The table lists the electronic permittivity and formation energy of 10 crystals that contain nitrogen, calculated with PBEsol in VASP.

| crystal | electronic relative permittivity | formation energy (eV/atom) |
|---|---|---|
| Si3N4 (P6_3/m) | 4.3 | −1.2617 |
| Si5GeN8 (F-43m) | 5.5 | −1.0336 |
| GaBAsN (Cm) | 10.4 | −0.2076 |
| ZnGa2GeN4 (I-42m) | 6.0 | −0.4795 |
| CaGeN2 (I-42d) | 5.7 | −0.7921 |
| Al3InB2N6 (P1) | 5.3 | −1.0365 |
| ScGaN2 (Pmmn) | 9.1 | −1.1070 |
| SnBN2Cl (I-4m2) | 6.7 | −0.3017 |
| ZrTiSi2N4O2 (P1) | 4.8 | −1.8333 |
| ScGaInBN4 (P2/m) | 7.1 | −0.5552 |

The formation energy tended to rise with the electronic permittivity. One deviation concerned ScGaN2 and ZnGa2GeN4. Although ScGaN2 had the higher electronic permittivity, with 9.1 against 6.0, its formation energy (−1.1070 eV/atom) was lower than that of ZnGa2GeN4 (−0.4795 eV/atom). It should be kept in mind that such calculations did not determine whether each of these crystals can be made, as some are purely hypothetical.